## Table of density and mean nearest-neighbour distance for crystals that contain carbon

For 12 crystals that contain carbon, PET-OMat-S calculations in UPET 0.3.1 yield the density and mean nearest-neighbour distance shown in the table. The calculations do not produce the mean atomic mass. The formula determines it.

| crystal | structure | density (g/cm³) | mean atomic mass (u) | mean nearest-neighbour distance (Å) |
|---|---|---|---|---|
| CaC2 | rutile | 2.0 | 21.37 | 1.667 |
| Mg2C3 | Pnnm | 2.2 | 16.93 | 1.682 |
| KSrCO3F | P-6m2 | 2.9 | 29.39 | 1.848 |
| SnC | R-3m | 6.4 | 65.36 | 1.896 |
| NbVC | P2/m | 6.8 | 51.95 | 2.082 |
| WMoSi2C4 | P3m1 | 6.8 | 48.00 | 1.932 |
| Zr5C2N3 | C2/m | 6.9 | 52.22 | 2.304 |
| Zr3InCN3 | P4/mmm | 7.3 | 55.32 | 2.301 |
| TaNb7C2N2 | Pm | 8.7 | 73.61 | 2.186 |
| HfTaNbC3 | I4mm | 11.6 | 81.40 | 2.245 |
| TaW2MoCN3 | P3m1 | 13.8 | 87.33 | 2.182 |
| Hf3W3CN5 | P3m1 | 14.6 | 97.42 | 2.192 |

Zr5C2N3 has the largest mean nearest-neighbour distance in the table, at 2.304 Å, and CaC2 the smallest, at 1.667 Å. Crystals with a higher density mostly have a larger mean nearest-neighbour distance as well. The trend fails for TaW2MoCN3 against Zr5C2N3: TaW2MoCN3 leads in density (13.8 g/cm³ against 6.9 g/cm³), but its mean nearest-neighbour distance is smaller (2.182 Å against 2.304 Å).